**Point defects in crystals that contain indium: calculated maximum atomic spin moment and gap between filled and empty levels**

The following data cover 6 point defects in crystals that contain indium. For each crystal they give the maximum atomic spin moment and gap between filled and empty levels, calculated with AM05 in VASP. All calculations start from structures that had been relaxed with PBE.

```
crystal    crystal structure                                      defect  max. spin moment of an atom (μB)  gap between filled and empty levels (eV)
Ga2InN3               P6_3mc                  Fe-doped, cell of 36 atoms                              3.74                                      0.34
GaIn3O6                   R3  In vacancy (site 2 of 3), cell of 39 atoms                              0.42                                      0.05
AlIn3P3N                Amm2  In vacancy (next to 1 N), cell of 31 atoms                              0.33                                      0.04
ScAl2InN4                 Pm                  Ge-doped, cell of 32 atoms                              0.26                                      0.02
ScInO3                   R32                Sc vacancy, cell of 39 atoms                              0.38                                      0.00
InCuO2                  R-3m                In vacancy, cell of 27 atoms                              0.26                                      0.00
```

Where the maximum atomic spin moment is larger, the gap between filled and empty levels is usually larger as well. One exception concerns the Sc vacancy in ScInO3 and Ge-doped ScAl2InN4. Of the two, the Sc vacancy in ScInO3 has the larger maximum atomic spin moment, at 0.38 μB compared with 0.26 μB. Its gap between filled and empty levels of 0.00 eV is nevertheless smaller than the 0.02 eV found for Ge-doped ScAl2InN4. Averaged over the 3 crystals that contain oxygen, the gap between filled and empty levels is 0.02 eV. For the rest of the table the mean is 0.13 eV.